Maximum zone-centre phonon frequency without LO shift, Debye temperature and bulk modulus of crystals of space group I4mm

For 8 crystals of space group I4mm, the maximum zone-centre phonon frequency without LO shift, Debye temperature and bulk modulus were calculated with PET-OMAD-S using UPET, and the results are collected below.

```json
[
  {"crystal": "Ba3Zr2Te3S4", "max. phonon at Γ, no LO shift (cm⁻¹)": 418.29, "elastic Debye temperature (K)": 194, "bulk modulus (GPa)": 37.9},
  {"crystal": "Ti3TaGe2", "max. phonon at Γ, no LO shift (cm⁻¹)": 347.83, "elastic Debye temperature (K)": 344, "bulk modulus (GPa)": 145.1},
  {"crystal": "TiAlCu", "max. phonon at Γ, no LO shift (cm⁻¹)": 301.28, "elastic Debye temperature (K)": 452, "bulk modulus (GPa)": 119.2},
  {"crystal": "Hf2NbCN2", "max. phonon at Γ, no LO shift (cm⁻¹)": 613.29, "elastic Debye temperature (K)": 534, "bulk modulus (GPa)": 260.8},
  {"crystal": "Hf2NbC2N", "max. phonon at Γ, no LO shift (cm⁻¹)": 639.92, "elastic Debye temperature (K)": 547, "bulk modulus (GPa)": 250.6},
  {"crystal": "TiTaNbC3", "max. phonon at Γ, no LO shift (cm⁻¹)": 692.65, "elastic Debye temperature (K)": 627, "bulk modulus (GPa)": 276.0},
  {"crystal": "Zr2NbCN2", "max. phonon at Γ, no LO shift (cm⁻¹)": 612.50, "elastic Debye temperature (K)": 644, "bulk modulus (GPa)": 247.3},
  {"crystal": "Ti2NbCN2", "max. phonon at Γ, no LO shift (cm⁻¹)": 691.79, "elastic Debye temperature (K)": 781, "bulk modulus (GPa)": 268.0}
]
```

In general, where the bulk modulus is higher, the maximum zone-centre phonon frequency without LO shift is higher too, with some exceptions. It does not hold for Ti3TaGe2 and Ba3Zr2Te3S4. Here the crystal with the higher bulk modulus, Ti3TaGe2 (145.1 GPa against 37.9 GPa), is also the one whose maximum zone-centre phonon frequency without LO shift is lower (347.83 cm⁻¹ against 418.29 cm⁻¹).

TiTaNbC3 has the highest bulk modulus in the table, at 276.0 GPa, and Ba3Zr2Te3S4 the lowest, at 37.9 GPa. The series Ti2NbCN2 268.0 GPa, Zr2NbCN2 247.3 GPa, Hf2NbCN2 260.8 GPa shows no steady trend in the bulk modulus down the group. On average, the bulk modulus comes to 260.5 GPa for the 5 crystals that contain niobium and to 100.7 GPa for the remaining ones.